Below are calculated values of density, volume per atom and refractive index at 589 nm for 10 crystals that contain nickel. All calculations used r2SCAN in VASP 6.6.1.

| crystal | density (g/cm³) | volume per atom (Å³) | refractive index at 589 nm |
|---|---|---|---|
| V2Ni5Pd5 (Pmmm) | 10.079 | 12.7 | 3.135 |
| NiIrGe2 (P2_1/c) | 11.360 | 14.5 | 3.834 |
| Co2NiCuO4 (P2/m) | 6.547 | 9.6 | 3.094 |
| Mn2FeNiO6 (R3) | 5.558 | 9.6 | 3.376 |
| Ta2Ni5Pd5 (Pmmm) | 12.187 | 13.5 | 3.890 |
| NiIrGe2 (Pmc2_1) | 11.345 | 14.5 | 3.442 |
| Nb2Ni5Pd5 (Pmmm) | 10.371 | 13.5 | 4.258 |
| NiGe (Pnma) | 8.214 | 13.3 | 3.342 |
| Mn4Ga5Ni (P4/mmm) | 7.859 | 13.2 | 3.062 |
| Mn4In5Ni (P4/mmm) | 7.914 | 17.9 | 2.469 |

- Most crystals with a higher refractive index at 589 nm also show a higher density.
- Mn2FeNiO6 departs from the tendency relative to Mn4In5Ni: a higher refractive index at 589 nm (3.376 against 2.469) with a lower density (5.558 g/cm³ against 7.914 g/cm³).
- With a refractive index at 589 nm of 3.135 for V2Ni5Pd5 and 3.094 for Co2NiCuO4, the two are almost equal in refractive index at 589 nm. Their density, at 10.079 g/cm³ and 6.547 g/cm³, is not.
- The refractive index at 589 nm is highest for Nb2Ni5Pd5, at 4.258, and lowest for Mn4In5Ni, at 2.469.
- For V2Ni5Pd5 3.135, Nb2Ni5Pd5 4.258, Ta2Ni5Pd5 3.890, where one element moves down its group, the refractive index at 589 nm rises at some steps and falls at others.